# C-axis product of resistivity and mean free path, volume per atom and density of crystals that contain nitrogen

I calculated the c-axis product of resistivity and mean free path, volume per atom and density of 13 crystals that contain nitrogen with PBEsol in VASP 6.6.1, and the results are in the table below. I added the mean atomic mass for comparison. It comes from the formula, not from the calculations.

\begin{tabular}{lrrrr}
\hline
crystal & c-axis product of resistivity and mean free path (×10⁻¹⁶ Ω m²) & volume per atom (Å³) & mean atomic mass (u) & density (g/cm³) \\
\hline
RuWN (R3m) & 21.464 & 11.5 & 99.64 & 14.4 \\
WMoN (I4\_1md) & 9.294 & 11.9 & 97.93 & 13.7 \\
TaMoN (P3m1) & 5.909 & 12.7 & 96.97 & 12.7 \\
HfTaCN (R3m) & 12.930 & 11.2 & 96.36 & 14.3 \\
ZrWN (P3m1) & 12.587 & 13.7 & 96.36 & 11.7 \\
HfTaNbN3 (I4mm) & 13.716 & 10.8 & 82.39 & 12.7 \\
Ta2VN3 (P-6) & 33.750 & 10.5 & 75.81 & 12.0 \\
NbWCN (P3m1) & 54.959 & 10.5 & 75.69 & 11.9 \\
TiTa2N3 (P-6m2) & 93.625 & 10.3 & 75.30 & 12.1 \\
TaNbVN3 (P-6) & 28.807 & 10.5 & 61.14 & 9.7 \\
ZrTaVN3 (P-6) & 13.063 & 10.9 & 60.86 & 9.3 \\
VMoN (I4\_1md) & 12.556 & 11.0 & 53.63 & 8.1 \\
Nb2MoCN2 (P3m1) & 57.123 & 10.5 & 53.63 & 8.5 \\
\hline
\end{tabular}

As a rule, a larger c-axis product of resistivity and mean free path goes with a smaller volume per atom in this table, with some exceptions. Compare RuWN and ZrTaVN3: the c-axis product of resistivity and mean free path is larger for RuWN (21.464 ×10⁻¹⁶ Ω m², against 13.063 ×10⁻¹⁶ Ω m²), but the volume per atom is larger (11.5 Å³, against 10.9 Å³). TiTa2N3 has the largest c-axis product of resistivity and mean free path in the table, 93.625 ×10⁻¹⁶ Ω m², and TaMoN the smallest, 5.909 ×10⁻¹⁶ Ω m².